The table lists 17 crystals of four elements with their elastic constant C44 and band gap. All values were calculated with PBEsol in VASP.

```
crystal       structure  C44 (GPa)  band gap (eV)
LiCSN               R3m        3.4            4.3
BaLi4Se2I2       P4/mmm        4.8            1.4
NaAgBrCl            R3m       10.9            2.1
YGaCu2O4          P-3m1       17.9            0.6
LiAlCd2Te4        I-42m       19.1            1.5
ZrHfN2O            I4mm       19.2            1.7
Ag2HgSiTe4        I-42m       21.5            0.0
BeCd2Te2Se        I-4m2       26.7            0.9
GaIn2SbAs2        I-4m2       32.8            0.0
Sr2NiCuP2         P-6m2       42.6            0.0
La2Al3Ga3Pd4     P6/mmm       55.3            0.0
ZnIn4CdO8         F-43m       62.3            1.1
Al2BAs2P          I-4m2       64.2            0.6
Nb4Ru2CN          P-3m1       65.6            0.0
TaAlNiRu           P4mm       91.2            0.0
Ti3Co3Si2Ge       P-62m      122.4            0.0
TiNb2CN2         I4/mmm      127.7            0.0
```

Of all the crystals here, TiNb2CN2 has the highest elastic constant C44: 127.7 GPa. At the other end sits LiCSN, with 3.4 GPa. Here elastic constant C44 and band gap mostly move in opposite directions. A higher elastic constant C44 usually comes with a smaller band gap.

Compare ZnIn4CdO8 and Ag2HgSiTe4. ZnIn4CdO8 has the higher elastic constant C44, 62.3 GPa against 21.5 GPa. But its band gap, 1.1 eV, is larger than the 0.0 eV of Ag2HgSiTe4. Likewise, compare Al2BAs2P with GaIn2SbAs2. With 64.2 GPa, Al2BAs2P has the higher elastic constant C44, while GaIn2SbAs2 has 32.8 GPa. Still, the band gap of Al2BAs2P is larger: 0.6 eV, whereas GaIn2SbAs2 has 0.0 eV. Split the table in two. The 3 crystals that contain lithium have a mean elastic constant C44 of 9.1 GPa. The others have a mean of 54.3 GPa. Measured band gaps are usually larger than those calculated with PBEsol. A calculation cannot show that a crystal can be made. Some of those listed exist only on paper.